# Table of volume per atom, net spin moment per atom outside the frozen 4f shells and formation energy for crystals of space group P6/mmm

The volume per atom, net spin moment per atom outside the frozen 4f shells and formation energy in this table belong to 14 crystals of space group P6/mmm and result from calculations with PBE in VASP. You do not need a calculation for the mean atomic mass, since the formula already gives it.

```
crystal       mean atomic mass (u)  volume per atom (Å³)  net moment per atom, without frozen 4f (μB)  formation energy (eV/atom)
Pr2Nd3Mn19B6                 60.77                 13.81                                          0.6                      -0.088
Nd3Co11B4                    62.46                 12.30                                          0.4                      -0.278
DyMn3CoB                     66.18                 13.16                                          1.1                      -0.128
TmAl2Ni3                     66.50                 14.75                                          0.0                      -0.628
SmMn3FeSi                    66.52                 15.08                                          1.2                      -0.123
Nd3Co13B2                    67.80                 13.28                                          0.8                      -0.152
TmCo4C                       69.45                 11.86                                          0.5                      -0.185
Er3Fe13C2                    69.54                 13.02                                          1.3                      -0.105
Dy2ErCo13B2                  71.11                 12.74                                          0.8                      -0.246
PrNi6Ge6                     71.45                 14.43                                          0.0                      -0.343
Tm3Ni13B2                    71.75                 12.54                                          0.1                      -0.451
DyGa3Ni2                     81.51                 15.84                                          0.0                      -0.562
SmMn6Sn6                     91.71                 17.98                                          1.0                      -0.116
DyNi6Sn6                     94.38                 17.02                                          0.0                      -0.288
```

- The 5 crystals that contain nickel have a mean net spin moment per atom outside the frozen 4f shells of 0.0 μB. The others average 0.9 μB.
- Sort the table by formation energy, and the net spin moment per atom outside the frozen 4f shells mostly increases along with it.
- Pr2Nd3Mn19B6 and DyMn3CoB go against the tendency. The formation energy of Pr2Nd3Mn19B6 is higher (-0.088 eV/atom, compared with -0.128 eV/atom), and still its net spin moment per atom outside the frozen 4f shells is smaller: 0.6 μB compared with 1.1 μB.